Computed volume per atom and density of states near the Fermi level of crystals that contain tantalum

Below are the volume per atom and density of states near the Fermi level of 18 crystals that contain tantalum. All values come from PBEsol calculations run in VASP 6.6.1.

| crystal | structure | volume per atom (Å³) | DOS within 0.2 eV of the Fermi level (states/eV per atom) |
|---|---|---|---|
| HfTa3 | Cmmm | 18.47 | 1.5 |
| Ta3Nb3Si2 | R32 | 16.26 | 1.1 |
| Zr2HfTaMo2 | Imm2 | 18.99 | 1.1 |
| TiTaWMo | Pmmn | 15.99 | 1.0 |
| TaNb4C5 | P-6m2 | 11.34 | 0.8 |
| TaAl2 | P6_222 | 16.49 | 0.7 |
| TaBe2 | cubic Laves | 11.32 | 0.7 |
| TaPtIrW | Pmm2 | 15.27 | 0.7 |
| TaV3C4 | Pm-3m | 9.43 | 0.5 |
| TaAs | P6_3/mmc | 21.26 | 0.5 |
| TaNbCN | P-6m2 | 10.97 | 0.5 |
| TiTaCu6 | Pmm2 | 12.68 | 0.5 |
| Ta2Mo2CN | I-4m2 | 12.58 | 0.5 |
| TaNb3Se6 | Pm | 19.47 | 0.4 |
| TaReWP3 | Cm | 14.48 | 0.4 |
| Ta5AlSiC3 | R3m | 13.24 | 0.3 |
| TiTa2SiC2 | I4mm | 13.38 | 0.3 |
| TaSi3C4 | Pm | 15.60 | 0.2 |

Comparing the density of states near the Fermi level with the volume per atom across the table shows no clear pattern. Looking at the volume per atom, TaAs comes out on top with 21.26 Å³, and TaV3C4 comes last with 9.43 Å³.